The maximum atomic spin moment and density tabulated here were calculated for 10 crystals of space group Cmmm. The calculations used r2SCAN and were run in VASP. The mean atomic mass is not a calculated result but follows directly from the chemical formula.

```
crystal    max. spin moment of an atom (μB)  density (g/cm³)  mean atomic mass (u)
VCdO3                                   1.1              4.3                 42.27
BaNi3O4                                 1.2              5.4                 47.18
VSnO4                                   1.0              5.9                 38.94
FeSbO4                                  4.1              6.0                 40.27
Zr2VWO8                                 2.3              6.2                 45.44
Mn4AlInB4                               2.8              6.4                 40.48
Ta2CuO6                                 0.7              8.3                 57.94
Fe6Co5Ni                                3.0              8.4                 57.37
Hf2VWO8                                 2.3              8.4                 59.98
Fe4Co3Pt                                3.1             10.2                 74.41
```

At 10.2 g/cm³, the density of Fe4Co3Pt exceeds that of every other entry, and at 4.3 g/cm³, the density of VCdO3 is below all the rest. Taken as a whole, the table suggests that a higher density usually accompanies a higher mean atomic mass. One departure from the trend involves BaNi3O4 and Mn4AlInB4. The mean atomic mass is 47.18 u for BaNi3O4 and 40.48 u for Mn4AlInB4, whereas the density is 5.4 g/cm³ and 6.4 g/cm³ respectively, so the density of BaNi3O4 is lower despite its higher mean atomic mass. Volume per atom decides the comparison here. At 14.61 Å³ for BaNi3O4 and 10.57 Å³ for Mn4AlInB4, it more than offsets the heavier atoms of BaNi3O4, which is why BaNi3O4 is less dense. Likewise, VCdO3 has a higher mean atomic mass than VSnO4 (42.27 u and 38.94 u respectively), whereas its density, at 4.3 g/cm³, is lower than that of VSnO4, at 5.9 g/cm³. The lower density of VCdO3 compared with VSnO4, despite its heavier atoms, is explained by its volume per atom: 16.19 Å³, as opposed to 10.97 Å³. Splitting the table, the 7 entries that contain oxygen average 6.4 g/cm³ in density, compared with 8.3 g/cm³ for the others.